The table below contains 11 crystals that contain hafnium, together with their formation energy and density of states near the Fermi level as calculated in VASP 6.6.1 with PBEsol.

```
crystal	structure	formation energy (eV/atom)	DOS within 0.2 eV of the Fermi level (states/eV per atom)
ZrHf2WN4	P2/m	-1.515	0.294
Zr3HfN4	C2/m	-1.977	0.306
Hf5B4N	R-3m	-0.781	0.367
Hf3TiN2	Amm2	-1.406	0.439
ZrHf2TaSi4	Pmm2	-0.500	0.447
Hf2Mo3N5	R-3m	-0.948	0.556
HfPdSiP	P4/nmm	-0.768	0.575
HfTaSnC	P3m1	0.553	0.647
Hf6Ga2Mo	P-62m	-0.247	0.836
Zr3Hf4Sn	Pmm2	-0.113	0.916
HfTi2	P-6m2	0.069	1.043
```

On the whole, a higher density of states near the Fermi level goes together with a higher formation energy in this table. One exception concerns Zr3Hf4Sn and HfTaSnC. The density of states near the Fermi level is higher for Zr3Hf4Sn (0.916 states/eV per atom) than for HfTaSnC (0.647 states/eV per atom), while the formation energy of Zr3Hf4Sn, at -0.113 eV/atom, is lower than that of HfTaSnC, at 0.553 eV/atom. The density of states near the Fermi level ranges from 0.294 states/eV per atom for ZrHf2WN4 to 1.043 states/eV per atom for HfTi2.